Here you will find calculated values of the c/a ratio, density and band gap for 14 crystals that contain tellurium. The calculations were done with PBEsol in the unnamed plane-wave code. The mean atomic mass needs no calculation. It is given by the formula of each crystal.

| crystal | structure | mean atomic mass (u) | c/a | density (g/cm³) | band gap (eV) |
|---|---|---|---|---|---|
| WTe2 | P4_2/mnm | 146.3 | 0.54 | 9.4 | 0.00 |
| TlGaTe2 | I4/mcm | 132.3 | 0.81 | 7.5 | 0.24 |
| TlInTe2 | I4/mcm | 143.6 | 0.85 | 7.6 | 0.27 |
| PtTe2 | P-3m1 | 150.1 | 1.24 | 10.8 | 0.00 |
| TiTe2 | CdI2 type | 101.0 | 1.72 | 7.1 | 0.00 |
| CdGa2Te4 | I-4 | 108.9 | 1.93 | 5.8 | 1.13 |
| AgInTe2 | chalcopyrite | 119.5 | 1.99 | 6.0 | 0.08 |
| In2HgTe4 | I-4 | 134.4 | 1.99 | 6.5 | 0.50 |
| CdIn2Te4 | I-4 | 121.8 | 1.99 | 5.9 | 0.80 |
| SnTeO3 | R3c | 58.9 | 2.11 | 6.3 | 2.18 |
| GeTe | R3m | 100.1 | 2.51 | 6.3 | 0.51 |
| MoTe2 | 2H-MoS2 type | 117.0 | 3.88 | 8.6 | 0.33 |
| CoCuTe2 | R-3m | 94.4 | 5.03 | 8.5 | 0.00 |
| TiAgTe2 | R-3m | 102.7 | 6.06 | 7.4 | 0.00 |

The band gap and the density tend to run in opposite directions here: a larger band gap usually comes with a lower density. MoTe2 and TiTe2 go against this tendency. The band gap of MoTe2 (0.33 eV) is larger than that of TiTe2 (0.00 eV), yet its density (8.6 g/cm³) is higher than the density of TiTe2 (7.1 g/cm³).